## Crystals of space group P2_1 that contain oxygen, volume per atom, effective electron mass, formation energy and lattice parameter c from calculation

For 7 crystals of space group P2_1 that contain oxygen, volume per atom, effective electron mass, formation energy and lattice parameter c were computed at the PBE level using CP2K and are summarized in the table.

```json
[
  {"crystal": "SiPbO4", "volume per atom (Å³)": 16.538, "electron mass (mₑ)": 0.6, "formation energy (eV/atom)": -1.625, "c (Å)": 8.203},
  {"crystal": "SiGeN2O", "volume per atom (Å³)": 13.162, "electron mass (mₑ)": 0.4, "formation energy (eV/atom)": -1.030, "c (Å)": 5.427},
  {"crystal": "LuTaO4", "volume per atom (Å³)": 11.782, "electron mass (mₑ)": 1.8, "formation energy (eV/atom)": -3.212, "c (Å)": 5.374},
  {"crystal": "ZrHfO4", "volume per atom (Å³)": 11.740, "electron mass (mₑ)": 1.5, "formation energy (eV/atom)": -3.529, "c (Å)": 5.330},
  {"crystal": "ZrTiO4", "volume per atom (Å³)": 11.028, "electron mass (mₑ)": 3.6, "formation energy (eV/atom)": -3.180, "c (Å)": 5.216},
  {"crystal": "ScTaO4", "volume per atom (Å³)": 11.024, "electron mass (mₑ)": 2.3, "formation energy (eV/atom)": -3.208, "c (Å)": 5.250},
  {"crystal": "SiAsPO7", "volume per atom (Å³)": 10.445, "electron mass (mₑ)": 0.6, "formation energy (eV/atom)": -1.693, "c (Å)": 6.535}
]
```

Crystals with a larger effective electron mass tend to have a smaller lattice parameter c. For SiPbO4 and SiGeN2O the trend does not hold: SiPbO4 has the larger effective electron mass (0.6 mₑ, 0.4 mₑ for SiGeN2O), and its lattice parameter c of 8.203 Å is larger than the 5.427 Å of SiGeN2O. Crystals that contain silicon (3 in total) show a mean lattice parameter c of 6.722 Å, compared with 5.293 Å for the others.